Calculated change in volume per atom and distance to the site's neighbours of point defects in crystals that contain zirconium

The table lists the change in volume per atom and distance to the site's neighbours of 7 point defects in crystals that contain zirconium, calculated with SevenNet-l3i5 in SevenNet 0.13.0.

\begin{tabular}{lrrrr}
\hline
crystal & crystal structure & defect & change in volume (\%) & mean distance to neighbours (Å) \\
\hline
Zr2CN & P4/mmm & Cl-doped, cell of 32 atoms & 2.208 & 2.5292 \\
ZrHfO4 & I-4m2 & 11.1\% Y & 1.122 & 2.2391 \\
La2Zr2O7 & Fd-3m & N-doped, cell of 44 atoms & 0.386 & 2.3340 \\
ZrHfSi2O8 & I-4 & N-doped, cell of 24 atoms & 0.137 & 1.7309 \\
ZrMo2 & I4\_1/amd & 25\% Sc, −0.8\% biaxial strain in the (001) plane & -0.402 & 3.1809 \\
Zr2InC & P6\_3/mmc & 12.5\% Al & -0.661 & 3.2624 \\
ZrO2 & P2\_1/c & 12.5\% Ru & -1.486 & 2.1416 \\
\hline
\end{tabular}

Here distance to the site's neighbours and change in volume per atom vary without a clear connection. Of all entries, Zr2InC with 12.5% Al has the largest distance to the site's neighbours, at 3.2624 Å, and N-doped ZrHfSi2O8 the smallest, at 1.7309 Å. The 4 crystals that contain oxygen have a mean distance to the site's neighbours of 2.1114 Å, the others one of 2.9908 Å.